**Lattice parameter a, density and elastic constant C44 of crystals of space group P3m1 that contain arsenic**

This table contains 13 crystals of space group P3m1 that contain arsenic together with their lattice parameter a, density and elastic constant C44, each calculated with PBEsol as implemented in VASP.

```
crystal    a (Å)  density (g/cm³)  C44 (GPa)
B3AsPN     3.090            4.056        120
AlB3AsP3   3.363            3.359         72
AlB2As3    3.543            4.609         58
AlGaBAs3   3.795            4.668         44
Al6AsP5    3.893            2.599         39
AlGa2As2N  3.706            4.984         39
Al4AsP3    3.898            2.719         34
Ga3SbAs2   4.116            5.401         33
GaInAs2    4.143            5.455         26
Al3BiSbAs  4.286            4.823         25
AlTlAsP    4.101            5.628         24
BaSrCdAs2  4.610            5.420         23
In4Sb2AsP  4.415            5.481         19
```

Among the listed crystals, the elastic constant C44 is highest for B3AsPN (120 GPa) and lowest for In4Sb2AsP (19 GPa). In general, the lattice parameter a is smaller where the elastic constant C44 is higher. An exception is GaInAs2: its elastic constant C44 is higher than that of AlTlAsP (26 GPa against 24 GPa), yet its lattice parameter a is larger (4.143 Å against 4.101 Å). A mean elastic constant C44 of 74 GPa is found for the 4 crystals that contain boron, and one of 29 GPa for the rest.